### Computed defect formation energy and outward shift of the neighbours for point defects in crystals that contain calcium

We used SevenNet 0.13.0 with SevenNet-0 to calculate the defect formation energy and outward shift of the neighbours of 7 point defects in crystals that contain calcium. The table shows the values.

| crystal | crystal structure | defect | defect formation energy (eV) | mean outward shift of neighbours (Å) |
|---|---|---|---|---|
| CaSi2 | P4_332 | Ca-on-Si antisite, cell of 24 atoms | 1.85 | 0.392 |
| CaF2 | Pnma | F vacancy (3-fold site), cell of 23 atoms | 6.52 | 0.101 |
| CaAl2Ni3 | P6/mmm | Al-on-Ni antisite, cell of 36 atoms | 0.02 | 0.020 |
| CaNi2Si2 | I4/mmm | Ca vacancy, cell of 24 atoms | 2.91 | -0.001 |
| CaMnSi | P4/nmm | Mn vacancy, cell of 23 atoms | 0.94 | -0.012 |
| CaMg2Bi2 | P-3m1 | Mg-on-Ca antisite, cell of 30 atoms | 1.73 | -0.045 |
| CaSO4 | Cmcm | O vacancy (site 2 of 2), cell of 35 atoms | 3.01 | -0.209 |

At 6.52 eV, the defect formation energy of the F vacancy in CaF2 is the highest in the set. The defect formation energy of the Al-on-Ni antisite in CaAl2Ni3 is the lowest, at 0.02 eV. The defect formation energy shows no clear trend with the outward shift of the neighbours.